Calculated values, PBE in SIESTA: densities of states near the Fermi level for 15 crystals of four elements, one row per crystal. I used structures relaxed beforehand with rev-vdW-DF2. The mean atomic mass is fixed by the formula, so it is not part of the calculated results. Not all of these crystals are known to be makeable. Calculations like these cannot settle that, and some exist only on paper.

| crystal | structure | DOS within 0.2 eV of the Fermi level (states/eV per atom) | mean atomic mass (u) |
|---|---|---|---|
| AlGa3Sb2N2 | Cm | 0.20 | 63.46 |
| SnGeSiC | R3m | 0.21 | 57.86 |
| VWSe2S2 | P3m1 | 0.21 | 76.14 |
| MoSn2Se4S2 | P-3m1 | 0.22 | 79.26 |
| CrNiAs2Se6 | C2 | 0.27 | 73.44 |
| SiSnPbC | R3m | 0.28 | 91.50 |
| AlGa3Sb2P2 | Cm | 0.32 | 67.70 |
| SnPbTeC | R3m | 0.32 | 116.38 |
| InCdH2N | P-6m2 | 0.33 | 48.65 |
| ZnCu2SnO4 | I4mm | 0.33 | 46.90 |
| TaSnSe2S2 | P3m1 | 0.35 | 86.95 |
| MnWSe2S2 | P3m1 | 0.38 | 76.81 |
| ReSnSe2S2 | P3m1 | 0.38 | 87.83 |
| NbSnSe2S2 | P3m1 | 0.41 | 72.28 |
| VSnSe2S2 | P3m1 | 0.42 | 65.29 |

The density of states near the Fermi level does not follow the mean atomic mass in any obvious way here. The density of states near the Fermi level of VSnSe2S2, 0.42 states/eV per atom, is the highest density of states near the Fermi level here, while that of AlGa3Sb2N2, 0.20 states/eV per atom, is the lowest density of states near the Fermi level.